Point defects in crystals that contain gallium compared by maximum gap near the Fermi level, distance to the site's neighbours and change in volume per atom

Each row is one of 9 point defects in crystals that contain gallium, with its calculated maximum gap near the Fermi level, distance to the site's neighbours and change in volume per atom. The method was r2SCAN, and the program was VASP 6.6.1.

\begin{tabular}{lrrrrr}
\hline
crystal & crystal structure & defect & max. gap near the Fermi level (eV) & mean distance to neighbours (Å) & change in volume (\%) \\
\hline
GaBPN & Pmn2\_1 & Mn-doped, cell of 32 atoms & 0.235 & 1.9104 & 3.525 \\
GaSb & zinc blende & 6.25\% Cd & 0.330 & 2.7587 & 0.760 \\
AlGa2Sb3 & Cm & 8.33\% Te & 0.533 & 2.7741 & 1.557 \\
GaIn3P4 & Amm2 & 12.5\% Se & 0.601 & 2.6622 & 3.234 \\
Ga2InP3 & P3m1 & Sn-doped, cell of 24 atoms & 0.969 & 2.5512 & 3.067 \\
AlGa2InP4 & P-42m & Ge-doped, cell of 32 atoms & 1.207 & 2.4405 & 1.006 \\
YGa2InN4 & I-4 & Ca-doped, cell of 32 atoms & 1.285 & 2.3253 & 0.213 \\
GaAlAs2 & P3m1 & C-doped, cell of 36 atoms & 1.398 & 2.0069 & -3.608 \\
AlGa2InO6 & R3 & Si-doped, cell of 40 atoms & 3.208 & 1.8542 & 0.116 \\
\hline
\end{tabular}

The change in volume per atom ranges from −3.608 % for C-doped GaAlAs2 to 3.525 % for Mn-doped GaBPN. Sort the rows by maximum gap near the Fermi level, and the change in volume per atom mostly falls. Exceptions exist. Take Sn-doped Ga2InP3: its maximum gap near the Fermi level, 0.969 eV, is larger than that of GaSb with 6.25% Cd, 0.330 eV. Yet its change in volume per atom, 3.067 %, is larger than that of GaSb with 6.25% Cd, 0.760 %. Of the crystals, 4 contain phosphorus. Their mean change in volume per atom is 2.708 %, against −0.192 % for the others.